# Mean nearest-neighbour distance and electronic permittivity in crystals of space group C2

Calculations with PBEsol, performed in the unnamed code, provide the mean nearest-neighbour distance and electronic permittivity of 15 crystals of space group C2, which are shown in the table.

```
crystal       mean nearest-neighbour distance (Å)  electronic relative permittivity
Al4GaInAs2P4                                 2.40                              9.66
GaAg2BSe2S2                                  2.16                              8.77
Li2Nb2N3F3                                   1.89                              7.65
InPSe2S2                                     2.19                              6.97
Lu4S5O                                       2.43                              6.57
Al2Ag2SeS3                                   2.34                              6.44
MgZn3Se2S2                                   2.37                              6.08
Li2Ga2Se3S                                   2.37                              5.78
Si2Ge3SnN8                                   1.78                              5.68
Y2ScCuAg2O6                                  2.01                              5.44
Na3LiNb4O12                                  1.98                              3.91
SiGeSn2O8                                    1.74                              3.09
Ga3AsP2O12                                   1.63                              2.89
NaLi3H8N4                                    1.31                              2.69
TiSi2GeO8                                    1.65                              2.65
```

The values of mean nearest-neighbour distance span the interval between NaLi3H8N4, at 1.31 Å, and Lu4S5O, at 2.43 Å. The electronic permittivity and the mean nearest-neighbour distance tend to rise together: most crystals with a higher electronic permittivity also have a larger mean nearest-neighbour distance. The comparison of Li2Nb2N3F3 with Li2Ga2Se3S runs against this pattern. Although Li2Nb2N3F3 has a higher electronic permittivity (7.65 versus 5.78), its mean nearest-neighbour distance of 1.89 Å is smaller than that of Li2Ga2Se3S (2.37 Å). A similar electronic permittivity does not guarantee a similar mean nearest-neighbour distance. For Li2Ga2Se3S the two values are 5.78 and 2.37 Å, and for Si2Ge3SnN8 they are 5.68 and 1.78 Å.